### Results for films with (110) faces: ionisation energy, electron affinity and minimum direct gap

The table lists ionisation energy, electron affinity and minimum direct gap for 14 films with (110) faces. We compute all values with PBE+D3 in GPAW 26.7.0. The structures come from an earlier relaxation with PBEsol, a different method from the one used here.

| crystal | crystal structure | film | ionisation energy (eV) | electron affinity (eV) | minimum direct gap (eV) |
|---|---|---|---|---|---|
| HgS(110) | zinc blende | 18.7 Å | 5.49 | 5.2 | 0.3 |
| ZnSnSbP(110) | – | 9 Å, P at the surface | 4.87 | 4.5 | 0.5 |
| InCuSe2(110) | I-42d | 8.2 Å | 4.99 | 4.3 | 0.7 |
| CdO(110) | zinc blende | 5.4 Å | 5.52 | 4.7 | 0.8 |
| ZnSnP2(110) | I-42d | 7.9 Å | 5.15 | 4.5 | 1.1 |
| Ga2AsP(110) | I-42d | 17.7 Å | 5.09 | 4.1 | 1.3 |
| Zn3TeSe2(110) | – | 12 Å, Te at the surface | 5.02 | 3.5 | 1.5 |
| CdTe(110) | zinc blende | 6.9 Å | 5.21 | 3.7 | 1.5 |
| InAs(110) | zinc blende | 4.3 Å | 5.06 | 3.5 | 1.6 |
| Cd2SeS(110) | P4/mmm | 5.5 Å | 5.34 | 4.6 | 1.7 |
| MgCdSe2(110) | I-42d | 12.7 Å | 6.01 | 4.1 | 1.9 |
| SnC(110) | zinc blende | 7.1 Å, H-capped | 4.59 | 2.4 | 2.2 |
| ZnCl2(110) | I-42d | 5.8 Å | 7.33 | 3.0 | 4.4 |
| LiCl(110) | rock salt | 16.1 Å | 6.39 | 1.1 | 5.2 |

The table shows the minimum direct gap mostly running against the electron affinity: larger electron affinity, smaller minimum direct gap. Compare Cd2SeS(110) with Ga2AsP(110): the electron affinity of Cd2SeS(110) is larger (4.6 eV against 4.1 eV), and still its minimum direct gap is larger, at 1.7 eV against 1.3 eV.